# Density, shear modulus, mean nearest-neighbour distance and bulk modulus of crystals that contain ruthenium, calculated values

The table below lists the density, shear modulus, mean nearest-neighbour distance and bulk modulus of 7 crystals that contain ruthenium. I calculated all values with MACE-MPA-0 in MACE.

| crystal | structure | density (g/cm³) | shear modulus (GPa) | mean nearest-neighbour distance (Å) | bulk modulus (GPa) |
|---|---|---|---|---|---|
| CoRuB2 | P2_1/m | 8.51 | 78.69 | 2.04 | 323.43 |
| Sr2NbRuO6 | P4/mbm | 5.87 | 56.39 | 2.11 | 143.04 |
| RuPbSO2 | P4/mmm | 7.72 | 21.59 | 2.27 | 99.43 |
| RuGe | P2_13 | 9.86 | 87.08 | 2.47 | 173.71 |
| PdRuGe2 | P2_1 | 9.83 | 53.68 | 2.50 | 124.04 |
| AlRu2W | Heusler | 12.04 | 84.46 | 2.64 | 300.13 |
| CoNiIr2Ru4 | P4/mmm | 14.07 | 179.71 | 2.65 | 314.34 |

The density ranges from 5.87 g/cm³ for Sr2NbRuO6 up to 14.07 g/cm³ for CoNiIr2Ru4. Crystals with a larger mean nearest-neighbour distance mostly have a higher density as well. The tendency does not hold for Sr2NbRuO6 and CoRuB2: although the mean nearest-neighbour distance of Sr2NbRuO6 (2.11 Å) is larger than that of CoRuB2 (2.04 Å), the density of Sr2NbRuO6 (5.87 g/cm³) is lower than that of CoRuB2 (8.51 g/cm³).